What follows are the calculated density of states near the Fermi level and net spin moment per atom of 19 crystals of two elements. The method was LDA, and the program was FLEUR. The atomic positions and cells come from an earlier relaxation with rev-vdW-DF2. The mean atomic mass comes from the formula alone, not from the calculations.

```
crystal	structure	DOS within 0.2 eV of the Fermi level (states/eV per atom)	net moment per atom (μB)	mean atomic mass (u)
CuCl2	R-3m	1.91	0.000	44.8
FeSe	zinc blende	1.19	0.000	67.4
CuBr2	CdI2 type	1.91	0.000	74.5
VTe2	P6_3mc	0.91	0.080	102.0
CoO2	CdI2 type	0.91	0.208	30.3
CoI2	CdI2 type	0.91	0.333	104.2
CrS2	CdI2 type	0.79	0.679	38.7
CrSe2	CdI2 type	0.64	0.718	70.0
FeTe	NiAs type	0.94	0.762	91.7
CrTe2	P-3m1	0.54	0.789	102.4
FeSe	NiAs type	1.16	0.907	67.4
FeTe	P4/nmm	0.86	0.940	91.7
FeTe	rock salt	2.34	1.253	91.7
FeI2	P-3m1	1.30	1.331	103.2
FeI2	CdI2 type	1.30	1.333	103.2
FeCl2	R-3m	0.84	1.333	42.2
FeCl2	P-3m1	0.84	1.333	42.2
FeBr2	CdI2 type	1.03	1.333	71.9
FeSe	rock salt	1.94	1.397	67.4
```

Knowing the net spin moment per atom of a crystal here says little about its mean atomic mass. Split the table in two. The 11 crystals that contain iron average 1.084 μB in net spin moment per atom, and the remaining ones average 0.351 μB.